**The density and volume per atom of crystals that contain sulfur**

Calculations with PBE+D3(BJ) in GPAW yield the density and volume per atom for 13 crystals that contain sulfur. These values make up the table.

```
crystal              density (g/cm³)  volume per atom (Å³)
Sb8Se3S (P3m1)                   6.4                26.759
Zr2TeSeS2 (P3m1)                 5.2                23.768
HfGeSn3Se5S5 (P3m1)              5.6                23.022
TiSn2Se4S2 (P3m1)                5.4                22.932
Mo4Te4Se3S (P3m1)                7.5                21.413
Zn3SeS2 (P3m1)                   4.6                20.458
ZrWSeS3 (P3m1)                   6.3                19.894
NbWTeS3 (Pmm2)                   7.1                19.604
Ga2NiS4 (P-3m1)                  4.0                19.392
Mo2Se3S (C2/m)                   6.7                19.110
NbW3Se4S4 (P3m1)                 8.0                18.836
Mo2SeS3 (Pmn2_1)                 5.7                17.888
PdSO (R3m)                       5.3                16.110
```

In these data, the density and the volume per atom appear unrelated. Density is set by the mean atomic mass and the volume per atom alone. It is their quotient. In units of u and Å³, a factor of 1.6605 yields the density in g/cm³. TiSn2Se4S2 and PdSO have nearly the same density, 5.4 g/cm³ and 5.3 g/cm³. Their volumes per atom differ clearly, at 22.932 Å³ and 16.110 Å³. At 8.0 g/cm³, the density of NbW3Se4S4 is the highest in the table. At the other end stands Ga2NiS4, with 4.0 g/cm³. For the 3 crystals that contain tungsten, the mean density is 7.1 g/cm³. It is 5.6 g/cm³ for all other crystals.